## Films that contain sulfur: calculated mean nearest-neighbour distance, minimum direct gap and ionisation energy

The table lists the mean nearest-neighbour distance, minimum direct gap and ionisation energy of 6 films that contain sulfur, which we calculate with r2SCAN in VASP.

\begin{tabular}{lrrrrr}
\hline
crystal & crystal structure & film & mean nearest-neighbour distance (Å) & minimum direct gap (eV) & ionisation energy (eV) \\
\hline
BiS2(001) & C2/m & 4.4 Å & 2.383 & 1.9 & 5.746 \\
CdS(11-20) & wurtzite & 6.2 Å & 2.488 & 2.4 & 6.308 \\
Mg3HgSe2S2(11-20) & P3m1 & 4.1 Å & 2.497 & 3.0 & 6.308 \\
Cd3SeS2(010) & Imm2 & 12.6 Å & 2.524 & 1.7 & 6.034 \\
Cd3TeSeS(100) & Imm2 & 8.7 Å & 2.593 & 1.6 & 5.665 \\
Pb2SeS(100) & P4/nmm & 8.5 Å & 2.796 & 1.5 & 4.694 \\
\hline
\end{tabular}

The mean nearest-neighbour distance is largest for Pb2SeS(100), at 2.796 Å, and smallest for BiS2(001), at 2.383 Å. The minimum direct gap tends to fall as the mean nearest-neighbour distance rises: where the mean nearest-neighbour distance is larger, the minimum direct gap is mostly smaller. Mg3HgSe2S2(11-20) and BiS2(001) go against this tendency. The mean nearest-neighbour distance of Mg3HgSe2S2(11-20) is larger (2.497 Å against 2.383 Å), yet its minimum direct gap is larger (3.0 eV against 1.9 eV).